### Films with (100) faces that contain carbon: mean nearest-neighbour distance and surface energy

This table covers 8 films with (100) faces that contain carbon. It gives their mean nearest-neighbour distance and surface energy, calculated with PET-MAD-S 1.6. The program was UPET 0.3.1.

```
crystal        crystal structure   film  mean nearest-neighbour distance (Å)  surface energy (J/m²)
Hf2SiC(100)               Pmn2_1  6.4 Å                               2.2274                    2.5
Hf5TiC6(100)                C2/m  9.7 Å                               2.1971                    3.7
HfTaNbC3(100)               Imm2  9.5 Å                               2.1547                    3.7
WMo3C4(100)                 Imm2  4.3 Å                               2.0682                    3.6
Si3Ge2C(100)                Imm2  5.4 Å                               2.0378                    1.2
Si2C(100)                   Imm2  4.8 Å                               1.9083                    1.9
LuNi2B2C(100)             I4/mmm  6.9 Å                               1.8157                    2.4
RbC2N3(100)                 Pbcm  8.6 Å                               1.4847                    0.2
```

The largest mean nearest-neighbour distance belongs to Hf2SiC(100), at 2.2274 Å. The smallest mean nearest-neighbour distance belongs to RbC2N3(100), at 1.4847 Å. In most cases a higher surface energy goes with a larger mean nearest-neighbour distance. This is a tendency, not a law. Not every pair fits. For HfTaNbC3(100) the surface energy is 3.7 J/m² and the mean nearest-neighbour distance is 2.1547 Å. For Hf2SiC(100) they are 2.5 J/m² and 2.2274 Å. The mean nearest-neighbour distance of HfTaNbC3(100) is smaller, although its surface energy is higher.